The table lists the work function and surface energy of 9 films with (010) faces that contain silicon, all calculated with r2SCAN in the unnamed plane-wave code.

| crystal | crystal structure | film | work function (eV) | surface energy (J/m²) |
|---|---|---|---|---|
| LaSi(010) | Pnma | 7.9 Å | 2.776 | 0.9 |
| Pt2SiGe(010) | P2_1/m | 7.3 Å | 4.802 | 1.4 |
| TiPtSi2(010) | Pmc2_1 | 18.7 Å | 4.845 | 1.4 |
| TiSiGe(010) | Fdd2 | 4.3 Å | 4.183 | 1.6 |
| TiSi2(010) | Immm | 8.5 Å | 4.384 | 1.9 |
| TiSi(010) | Pnma | 7.2 Å | 3.962 | 2.0 |
| Zr2SiC(010) | Pmc2_1 | 10.1 Å | 3.850 | 2.1 |
| W3MoSi8(010) | Cmmm | 7.9 Å | 4.565 | 2.6 |
| ZrHfCo4Si4(010) | C2/m | 5.5 Å | 4.537 | 2.8 |

Of the crystals in the table, TiPtSi2(010) had the largest work function, at 4.845 eV, and LaSi(010) the smallest, at 2.776 eV. Sorting the crystals by work function did not bring the surface energies into any clear order.